Below are 9 point defects in crystals that contain nickel with their distance to the site's neighbours and change in volume per atom. The values were calculated with MACE-MPA-0, using MACE.

```
crystal   crystal structure                                              defect  mean distance to neighbours (Å)  change in volume (%)
VNiSi          half-Heusler                                            12.5% Fe                           2.3348                  -0.5
Na2NiO2                Immm   14.3% Al, −0.5% biaxial strain in the (100) plane                           1.8406                   0.3
Al3NiRu2               Cmmm  12.5% Au, +0.75% biaxial strain in the (001) plane                           2.7892                   0.3
MnAl4Ni3             P4/mmm                                            12.5% Ge                           2.5008                   0.4
Zn5Ni4Ag             P4/mmm                                            12.5% Fe                           2.6348                   0.9
LaNi5                P6/mmm                                            16.7% Ba                           3.1531                   1.1
LaNi2As2             P4/nmm                          Cr-doped, cell of 30 atoms                           2.5148                   1.1
Ni                      fcc                           W-doped, cell of 27 atoms                           2.5074                   1.7
Ni2B                 I4/mcm                                              25% Ga                           2.3138                  10.0
```

The distance to the site's neighbours ranges from 1.8406 Å for Na2NiO2 with 14.3% Al to 3.1531 Å for LaNi5 with 16.7% Ba. In this table the change in volume per atom and the distance to the site's neighbours show no clear relation.